The mean nearest-neighbour distance, density and effective electron mass in this table were calculated for 7 crystals of space group R-3m that contain oxygen with PBE+D3(BJ). The calculations were run in CP2K 2026.2.

| crystal | mean nearest-neighbour distance (Å) | density (g/cm³) | electron mass (mₑ) |
|---|---|---|---|
| CsBiO2 | 2.626 | 7.565 | 0.317 |
| RbBiO2 | 2.577 | 7.144 | 0.325 |
| KBiO2 | 2.538 | 6.567 | 0.335 |
| Sr2TeO | 2.853 | 5.162 | 0.395 |
| Sr2SeO | 2.776 | 4.867 | 0.428 |
| Sr2SO | 2.735 | 4.270 | 0.444 |
| Cs2ZnSeSO6 | 1.971 | 4.594 | 0.538 |

Among these crystals, Cs2ZnSeSO6 has the largest effective electron mass, at 0.538 mₑ, and CsBiO2 the smallest, at 0.317 mₑ. Where the density is higher, the effective electron mass is mostly smaller.

Not every pair follows the pattern. For Cs2ZnSeSO6 and Sr2SO, the densities are 4.594 g/cm³ and 4.270 g/cm³, so Cs2ZnSeSO6 has the higher density, yet the effective electron masses are 0.538 mₑ and 0.444 mₑ, and the effective electron mass of Cs2ZnSeSO6 is the larger one. For the 3 crystals in the table that contain bismuth, the mean effective electron mass comes to 0.326 mₑ. The remaining crystals have a mean of 0.451 mₑ.